# Computed values: degree of spin polarisation near the Fermi level, density of states near the Fermi level and maximum atomic spin moment of crystals that contain rhodium

Calculations with RPBE in SIESTA gave the degree of spin polarisation near the Fermi level, density of states near the Fermi level and maximum atomic spin moment of 9 crystals that contain rhodium. These values are collected in the table. The structures used here come from an earlier relaxation with PBEsol. The mean atomic mass comes from the formula alone. No calculation is needed for it.

| crystal | mean atomic mass (u) | degree of spin polarisation (%) | DOS within 0.2 eV of the Fermi level (states/eV per atom) | max. spin moment of an atom (μB) |
|---|---|---|---|---|
| Sr2RhO4 (I4/mmm) | 49 | 33.2 | 0.47 | 0.6 |
| AlCo2Rh (R-3m) | 62 | 31.6 | 1.19 | 1.2 |
| AlCoRh (P3m1) | 63 | 39.4 | 0.89 | 1.1 |
| Co2RhIr (R-3m) | 103 | 16.8 | 1.40 | 1.7 |
| Co4Rh (I4/m) | 68 | 66.8 | 1.15 | 1.7 |
| Co2NiRh (R-3m) | 70 | 59.6 | 1.25 | 1.8 |
| Co2RhRu (R-3m) | 80 | 18.5 | 1.38 | 1.4 |
| Co2PtRh (R-3m) | 104 | 52.3 | 1.19 | 1.9 |
| FeRh (CsCl type) | 79 | 80.2 | 0.93 | 3.2 |

Co2RhIr has the highest density of states near the Fermi level in the table, at 1.40 states/eV per atom. Sr2RhO4 has the lowest, at 0.47 states/eV per atom. Where the mean atomic mass is higher, the density of states near the Fermi level is mostly higher too. FeRh and AlCo2Rh break the tendency. With 79 u, the mean atomic mass of FeRh is higher than the 62 u of AlCo2Rh. Its density of states near the Fermi level, 0.93 states/eV per atom, is lower than the 1.19 states/eV per atom of AlCo2Rh.